None of the values below were measured. The maximum gap near the Fermi level and defect formation energy of these 8 point defects in crystals that contain indium were calculated with r2SCAN in VASP.

```
crystal        crystal structure                                                defect  max. gap near the Fermi level (eV)  defect formation energy (eV)
Sc8Al2GaInN12                P-1             N vacancy (site 6 of 6), cell of 23 atoms                                0.66                          4.80
InP                  zinc blende                     In interstitial, cell of 33 atoms                                0.37                          4.97
Ga4InN5                      I-4                     He interstitial, cell of 31 atoms                                1.61                          2.20
Ga3InAs4                    Amm2  As vacancy (next to 2 Ga and 2 In), cell of 31 atoms                                0.23                          2.45
GaIn2P3                     P3m1     In-on-Ga antisite (site 2 of 2), cell of 36 atoms                                1.03                          0.07
YV2InO8                      I-4             V vacancy (site 2 of 2), cell of 23 atoms                                1.40                         15.94
RbInS2                    I4/mcm                     In interstitial, cell of 33 atoms                                1.52                          3.90
ScInN2                      Amm2                      N interstitial, cell of 25 atoms                                0.67                          3.48
```

As for defect formation energy and maximum gap near the Fermi level, the table gives no sign that one tracks the other. Looking at maximum gap near the Fermi level alone, the He interstitial in Ga4InN5 leads with 1.61 eV, and the As vacancy in Ga3InAs4 trails with 0.23 eV.